Crystals of space group P-6m2: minimum optical phonon frequency, mean nearest-neighbour distance and maximum zone-centre phonon frequency without LO shift

The table below lists minimum optical phonon frequency, mean nearest-neighbour distance and maximum zone-centre phonon frequency without LO shift for 11 crystals of space group P-6m2, all calculated with SevenNet-0 in SevenNet.

| crystal | min. optical phonon at Γ (cm⁻¹) | mean nearest-neighbour distance (Å) | max. phonon at Γ, no LO shift (cm⁻¹) |
|---|---|---|---|
| Sc2CO | 200.50 | 2.22 | 510.0 |
| ZrVN2 | 112.67 | 2.16 | 579.4 |
| ZrNb3N4 | 99.60 | 2.23 | 594.6 |
| Ca2ZnO3 | 80.81 | 2.23 | 539.8 |
| CoNiPd2 | 57.35 | 2.64 | 256.4 |
| Co5Cu | 41.58 | 2.46 | 295.2 |
| Na6BiSb | 33.48 | 3.15 | 153.5 |
| HgPb5Se2S4 | 12.43 | 2.84 | 242.8 |
| Ni2BrN | −76.47 | 2.23 | 351.3 |
| GaCo4Bi | −80.73 | 2.43 | 208.9 |
| KCdGeO3F | −275.17 | 1.99 | 797.9 |

A larger mean nearest-neighbour distance goes, on the whole, with a lower maximum zone-centre phonon frequency without LO shift. Compared with Sc2CO, ZrNb3N4 has a larger mean nearest-neighbour distance, 2.23 Å against 2.22 Å. Even so, its maximum zone-centre phonon frequency without LO shift of 594.6 cm⁻¹ is higher than that of Sc2CO, 510.0 cm⁻¹. Between KCdGeO3F, at 1.99 Å, and Na6BiSb, at 3.15 Å, lie all other mean nearest-neighbour distances of the table.

Negative entries in this table of phonon frequencies stand for imaginary frequencies, and an imaginary frequency means the structure is not stable as given.